The band gap and mean nearest-neighbour distance of 6 crystals of space group C2/m that contain nitrogen were computed with r2SCAN. The unnamed code was used for all runs, and the table shows the results.

```
crystal       band gap (eV)  mean nearest-neighbour distance (Å)
YSc8Ga2BiN12           0.00                                2.216
Hf6Al2CN               0.00                                2.378
YIn4N5                 0.84                                2.302
AlGa6N7                1.55                                2.077
YGa4N5                 1.95                                2.064
YAl4N5                 2.29                                2.010
```

Crystals with a larger band gap mostly have a smaller mean nearest-neighbour distance. YIn4N5 and YSc8Ga2BiN12 break the tendency. With 0.84 eV, YIn4N5 has a larger band gap than YSc8Ga2BiN12, which has 0.00 eV. Yet the mean nearest-neighbour distance of YIn4N5, 2.302 Å, is larger than that of YSc8Ga2BiN12, 2.216 Å. Down the group, the band gap falls without a break: YAl4N5 2.29 eV, YGa4N5 1.95 eV, YIn4N5 0.84 eV.